**Computed mean nearest-neighbour distance, band gap and energy above the bulk for single layers that contain nitrogen**

The table below has 13 single layers that contain nitrogen in it. The columns are mean nearest-neighbour distance, band gap and energy above the bulk. None of it is measured. It all comes from PBE+D3(BJ) runs in VASP.

\begin{tabular}{lrrr}
\hline
crystal & mean nearest-neighbour distance (Å) & band gap (eV) & energy above the bulk (J/m²) \\
\hline
InPN2 & 1.809 & 0.000 & 0.38 \\
Ta2PdBr3N3 & 2.141 & 0.872 & 0.39 \\
NbWN2Cl2 & 2.185 & 0.000 & 0.57 \\
ZrHf2TiBr4N4 & 2.273 & 1.415 & 0.26 \\
TiIN & 2.274 & 0.000 & 0.32 \\
NbBrN & 2.283 & 0.000 & 0.53 \\
ZrSnN2Cl2 & 2.317 & 1.386 & 0.26 \\
LaNbN2Cl2 & 2.322 & 1.690 & 0.28 \\
Hf2BrN2Cl & 2.345 & 2.197 & 0.30 \\
TaIN & 2.362 & 0.000 & 0.66 \\
Zr2BrN2Cl & 2.364 & 1.794 & 0.30 \\
ZrHfI2N2 & 2.451 & 0.812 & 0.36 \\
ZrTiTe2N & 2.478 & 0.000 & 0.59 \\
\hline
\end{tabular}

Mean band gap: 1.413 eV for the 5 crystals that contain chlorine, 0.387 eV for the others. The energy above the bulk and the band gap mostly pull in opposite directions. The crystals with the higher energy above the bulk tend to have the smaller band gap. Here's an exception. The energy above the bulk of Ta2PdBr3N3, 0.39 J/m², is higher than the 0.32 J/m² of TiIN. Even so, the band gap of Ta2PdBr3N3 is larger: 0.872 eV, where TiIN has 0.000 eV.